We calculated the outward shift of the neighbours and maximum shift of a host atom for 14 point defects in crystals that contain aluminium with PBE in Quantum ESPRESSO. The results are given in the table.

```
crystal,crystal structure,defect,mean outward shift of neighbours (Å),max. shift of a host atom (Å)
Al2AsP,Cm,"P vacancy (site 3 of 3), cell of 35 atoms",-0.17,0.54
Nb6AlSb,Pm-3,"Nb-on-Sb antisite, cell of 32 atoms",-0.02,0.03
Ti4AlGeC2,P-6m2,"Al-on-Ge antisite, −1.2% biaxial strain in the (0001) plane, cell of 32 atoms",0.01,0.03
AlIn3P4,Pmm2,"Al-on-In antisite (site 1 of 2), cell of 32 atoms",-0.15,0.15
Al2GaInO6,R3,"O vacancy (4-fold site), cell of 39 atoms",-0.05,0.53
Sc3Al2N5,R-3m,"Al vacancy, cell of 39 atoms",0.12,0.12
Al2GaAs2P,P3m1,"Ga vacancy, cell of 23 atoms",-0.15,0.17
Sc2Al3In3N8,Cmm2,"Al vacancy (site 2 of 2), cell of 31 atoms",0.48,0.53
Al2Rh,P4/mmm,"Rh vacancy, cell of 23 atoms",-0.03,0.08
AlInAs2,P-4m2,"As vacancy, +2% biaxial strain in the (001) plane, cell of 31 atoms",-0.07,0.55
Ba2NbAlO6,P4/mmm,"O vacancy (next to 1 Al and 1 Nb), cell of 29 atoms",0.12,0.15
AlGa5P6,P3m1,"Ga-on-P antisite (site 2 of 6), cell of 36 atoms",0.07,0.11
AlGa2In3N6,P3m1,"N vacancy (site 2 of 6), cell of 35 atoms",-0.08,0.16
La2CrAlO6,R-3,"Cr vacancy, cell of 39 atoms",0.13,0.35
```

The outward shift of the neighbours was largest for the Al vacancy in Sc2Al3In3N8 and smallest for the P vacancy in Al2AsP, with values of 0.48 Å and -0.17 Å. Comparing the columns for outward shift of the neighbours and maximum shift of a host atom revealed no clear tendency in either direction.